## Crystals that contain zinc: effective electron mass, effective hole mass and minimum direct gap

The table lists effective electron mass, effective hole mass and minimum direct gap for 8 crystals that contain zinc, calculated with PBE+D3(BJ) in GPAW. The calculations used structures previously relaxed with PBEsol. Mean atomic mass needs no calculation. The formula fixes it.

```
crystal      structure  mean atomic mass (u)  electron mass (mₑ)  hole mass (mₑ)  minimum direct gap (eV)
Zn2GaCuS4        I-42m                  49.0                0.16            0.44                     1.35
Zn3Sb2S2Cl8       C2/m                  52.5                0.75            1.47                     2.80
MgZn3Se4         I-42m                  67.0                0.13            0.30                     1.65
ZnGa2Se4           I-4                  74.4                0.14            0.28                     1.58
MgZnCd2Se4        Amm2                  78.8                0.10            0.25                     1.09
MgZn3Te4         I-42m                  91.4                0.11            0.24                     1.53
MgZnCd2Te4          Cm                 103.1                0.10            0.26                     1.13
MgZnHgTe3         P3m1                 112.2                0.06            0.14                     0.57
```

A higher mean atomic mass tends to go with a smaller effective electron mass in this set. Compare Zn3Sb2S2Cl8 with Zn2GaCuS4: mean atomic mass 52.5 u and 49.0 u, effective electron mass 0.75 mₑ and 0.16 mₑ. Here the higher mean atomic mass comes with the larger effective electron mass.